# Table of mean nearest-neighbour distance and energy above the bulk for sheets that contain indium

For 7 sheets that contain indium I ran rev-vdW-DF2 calculations in Quantum ESPRESSO. The table shows the resulting mean nearest-neighbour distance and energy above the bulk.

```
crystal,form,mean nearest-neighbour distance (Å),energy above the bulk (J/m²)
In2SbCl,2 layers,2.82,0.051
GaIn3Se2S2,2 layers,2.51,0.261
InSnBiTe4,single layer,3.05,0.327
InSe,3 layers,2.69,0.420
ZnIn2S4,single layer,2.43,0.493
GaInSeS,single layer,2.51,0.260
InGeBiTe4,single layer,2.96,0.345
```

InSnBiTe4 has the largest mean nearest-neighbour distance in the table at 3.05 Å, and ZnIn2S4 has the smallest mean nearest-neighbour distance at 2.43 Å. As far as I can tell, the mean nearest-neighbour distance doesn't follow the energy above the bulk here, in either direction.